Calculated with r2SCAN in the unnamed code, the volume per atom and density of 10 crystals that contain hafnium are listed here. The mean atomic mass column follows directly from each formula.

```json
[
  {"crystal": "ZrHfTiN3", "structure": "C2/m", "mean atomic mass (u)": 60, "volume per atom (Å³)": 11.122, "density (g/cm³)": 8.95},
  {"crystal": "Hf3Mo3C2N4", "structure": "P-3m1", "mean atomic mass (u)": 75, "volume per atom (Å³)": 11.404, "density (g/cm³)": 10.96},
  {"crystal": "HfSn3O8", "structure": "Cmmm", "mean atomic mass (u)": 55, "volume per atom (Å³)": 12.231, "density (g/cm³)": 7.50},
  {"crystal": "ZrHfCo4Si4", "structure": "C2/m", "mean atomic mass (u)": 62, "volume per atom (Å³)": 13.172, "density (g/cm³)": 7.79},
  {"crystal": "SrHfO3", "structure": "I4/mcm", "mean atomic mass (u)": 63, "volume per atom (Å³)": 13.677, "density (g/cm³)": 7.63},
  {"crystal": "HfPd3", "structure": "P6_3/mmc", "mean atomic mass (u)": 124, "volume per atom (Å³)": 15.778, "density (g/cm³)": 13.10},
  {"crystal": "ZrHfPd6", "structure": "P4/mmm", "mean atomic mass (u)": 114, "volume per atom (Å³)": 15.879, "density (g/cm³)": 11.87},
  {"crystal": "HfSi4Ge3O16", "structure": "P1", "mean atomic mass (u)": 32, "volume per atom (Å³)": 16.332, "density (g/cm³)": 3.24},
  {"crystal": "HfTi3", "structure": "Imm2", "mean atomic mass (u)": 81, "volume per atom (Å³)": 18.631, "density (g/cm³)": 7.18},
  {"crystal": "Hf2Zn", "structure": "I4/mmm", "mean atomic mass (u)": 141, "volume per atom (Å³)": 19.510, "density (g/cm³)": 11.98}
]
```

As a rule, though not in every case, the crystals with a higher mean atomic mass also have a higher density. The tendency fails for HfTi3 and ZrHfTiN3: mean atomic mass 81 u against 60 u, density 7.18 g/cm³ against 8.95 g/cm³. The crystal with the higher mean atomic mass, HfTi3, has the lower density. The volume per atom of HfTi3, 18.631 Å³, exceeds that of ZrHfTiN3, 11.122 Å³, enough to make HfTi3 the less dense of the two although its atoms are heavier. Averaged over the 3 crystals that contain oxygen, the density is 6.12 g/cm³, against 10.26 g/cm³ for the rest.